Computed lattice parameter a, band gap and formation energy of crystals with the fluorite structure that contain oxygen

Here are lattice parameter a, band gap and formation energy for 7 crystals with the fluorite structure that contain oxygen. The calculations used LDA and were carried out in VASP 6.6.1.

| crystal | a (Å) | band gap (eV) | formation energy (eV/atom) |
|---|---|---|---|
| ThO2 | 5.5323 | 4.4 | -4.34 |
| HfO2 | 4.9849 | 3.7 | -3.96 |
| ZrO2 | 5.0326 | 3.3 | -3.87 |
| CeO2 | 5.3629 | 2.0 | -3.84 |
| NbO2 | 4.9119 | 0.0 | -2.81 |
| SiO2 | 4.5195 | 1.8 | -2.09 |
| GeO2 | 4.7359 | 0.0 | -1.43 |

The formation energy ranges from -4.34 eV/atom for ThO2 to -1.43 eV/atom for GeO2. The formation energies mostly run against the band gaps. A crystal with a larger band gap usually has a lower formation energy. Compare SiO2 with NbO2. The band gap of SiO2, 1.8 eV, is larger than the 0.0 eV of NbO2. The formation energy of SiO2, -2.09 eV/atom, is higher than the -2.81 eV/atom of NbO2. This goes against the tendency.